**Computed band gaps for crystals that contain bismuth**

Listed below are the band gaps of 10 crystals that contain bismuth, as calculated with HSE06@PBE using GPAW. Prior to these calculations, all structures had been relaxed with PBE. The column for the mean atomic mass contains no calculated results, since this quantity is determined by the formula.

```
crystal             mean atomic mass (u)  band gap (eV)
Li2BiAsF12 (P-1)                    32.9            4.9
NaZr2BiO6 (P4mm)                    51.0            4.3
NaBiO2 (P2_1/m)                     66.0            2.6
La3BiCl4O4 (I4mm)                   69.3            5.2
Bi3PO7 (P-1)                        70.0            3.4
KHf2BiO6 (C2/m)                     70.1            4.1
Cs4NbBiBr3Cl9 (Cm)                  77.3            1.8
LuBiO3 (P3m1)                       86.4            3.0
Cs3BiSbBr9 (P3m1)                  103.5            3.0
BiSb3Te5Se (Cm)                    129.1            0.6
```

The band gap is largest for La3BiCl4O4 (5.2 eV) and smallest for BiSb3Te5Se (0.6 eV). In general, a larger band gap is accompanied by a lower mean atomic mass. Counter to this tendency, the mean atomic mass of KHf2BiO6 (70.1 u) is higher than that of NaBiO2 (66.0 u), even though the band gap of KHf2BiO6 is larger (4.1 eV vs 2.6 eV).